Calculated band gap, elastic constant C12 and elastic constant C33 for crystals of four elements

Calculations with PBE in GPAW 26.7.0 gave the band gap, elastic constant C12 and elastic constant C33 listed here. The table holds 9 crystals of four elements.

| crystal | structure | band gap (eV) | C12 (GPa) | C33 (GPa) |
|---|---|---|---|---|
| KNa2PS4 | I-42m | 2.58 | 14 | 25.60 |
| MgZn2Se2S | I-4m2 | 1.80 | 26 | 78.61 |
| K2Ca2SbAs | P4mm | 1.40 | 4 | 33.01 |
| BaMg2AsP | P4mm | 1.13 | 10 | 63.30 |
| SrAgSeCl | P4/nmm | 1.07 | 23 | 51.01 |
| ScTaPd2Sn2 | R3m | 0.46 | 86 | 197.76 |
| LiScCoH5 | P4/nmm | 0.21 | 41 | 83.95 |
| Mg2CdBiCl3 | P4/mmm | 0.00 | 18 | 86.61 |
| Al2InAs2N | I-4m2 | 0.00 | 62 | 91.05 |

The highest elastic constant C33 in the table belongs to ScTaPd2Sn2. The lowest belongs to KNa2PS4. Compare elastic constant C12 and elastic constant C33. In most cases, the crystal with the higher elastic constant C12 also has the higher elastic constant C33. MgZn2Se2S and Mg2CdBiCl3 are one exception. The elastic constant C12 of MgZn2Se2S is higher (26 GPa against 18 GPa). But its elastic constant C33 is lower (78.61 GPa against 86.61 GPa).